### Films that contain silicon: calculated electron affinity, ionisation energy and band gap

Calculations with RPBE in GPAW 26.7.0 yielded the electron affinity, ionisation energy and band gap of 14 films that contain silicon, which are listed below. All structures used here were relaxed beforehand with PBE.

```
crystal         crystal structure              film  electron affinity (eV)  ionisation energy (eV)  band gap (eV)
SiO2(010)                      Cc             4.4 Å                   1.979                     7.9          5.880
SiCO4(110)                 C222_1             9.0 Å                   3.544                     8.4          4.889
ZrSiO4(001)                I4_1/a             8.0 Å                   3.428                     7.3          3.826
SiC(10-10)               wurtzite  10.7 Å, H-capped                   2.086                     4.9          2.797
SiGeN2O(001)                 P2_1             9.7 Å                   3.737                     6.3          2.587
Si3N4(0001)                P6_3/m             5.9 Å                   3.589                     5.8          2.226
ZnSiN2(100)                Pna2_1             7.9 Å                   3.426                     5.4          2.023
SnSiO4(010)                  Cmmm            13.0 Å                   5.669                     7.1          1.460
SiGeO4(100)                  P2_1            13.2 Å                   4.889                     6.3          1.389
SiSn(110)             zinc blende   8.6 Å, H-capped                   3.172                     4.5          1.315
SiGeSn2(11-20)                R3m   6.5 Å, H-capped                   3.313                     4.6          1.242
TiSiC2(11-20)                P3m1             6.5 Å                   3.237                     4.0          0.806
SiSnC2(11-20)              P6_3mc             6.7 Å                   4.167                     4.7          0.572
Si2GeC(11-20)                P3m1             8.7 Å                   4.232                     4.4          0.163
```

- The highest ionisation energy in the table is that of SiCO4(110), at 8.4 eV, whereas TiSiC2(11-20), at 4.0 eV, has the lowest.
- In general, a higher ionisation energy is accompanied by a larger band gap.
- One departure from the trend involves SnSiO4(010) and SiC(10-10): SnSiO4(010) has the higher ionisation energy of the two (7.1 eV versus 4.9 eV) but the smaller band gap (1.460 eV versus 2.797 eV).
- Another departure concerns SiGeO4(100), whose ionisation energy of 6.3 eV exceeds the 5.4 eV of ZnSiN2(100), while its band gap of 1.389 eV is smaller than the 2.023 eV obtained for ZnSiN2(100).
- Separating the 6 crystals that contain oxygen from the others gives mean values of the ionisation energy of 7.2 eV and 4.8 eV, respectively.